### Formation energy, band gap and volume per atom, calculated for crystals of space group C2/m that contain rhodium

The table gives formation energy, band gap and volume per atom for 9 crystals of space group C2/m that contain rhodium, calculated with r2SCAN in the unnamed code.

```
crystal     formation energy (eV/atom)  band gap (eV)  volume per atom (Å³)
NaLi2Rh3O6                      −1.386           1.77                  9.90
Na2LiRh3O6                      −1.362           1.73                 10.35
Al2NiRh                         −0.580           0.00                 13.08
Al2CuRh                         −0.484           0.00                 13.56
Rh2Ru5                           0.067           0.00                 13.59
Sr4NbRhO8                       −2.778           0.59                 14.18
Sr4TaRhO8                       −2.827           0.60                 14.20
Sr4RhSbO8                       −2.414           0.28                 14.25
Al2PtRh                         −0.804           0.00                 14.36
```

Averaged over the 5 crystals that contain oxygen, the band gap is 0.99 eV, against 0.00 eV for the rest. As a rule, though not in every case, the crystals with a higher formation energy have a smaller band gap. The tendency fails for NaLi2Rh3O6 and Sr4NbRhO8: formation energy −1.386 eV/atom against −2.778 eV/atom, band gap 1.77 eV against 0.59 eV. The crystal with the higher formation energy, NaLi2Rh3O6, has the larger band gap. The tendency likewise fails for Na2LiRh3O6 against Sr4RhSbO8: a higher formation energy (−1.362 eV/atom against −2.414 eV/atom) goes with a larger band gap (1.73 eV against 0.28 eV).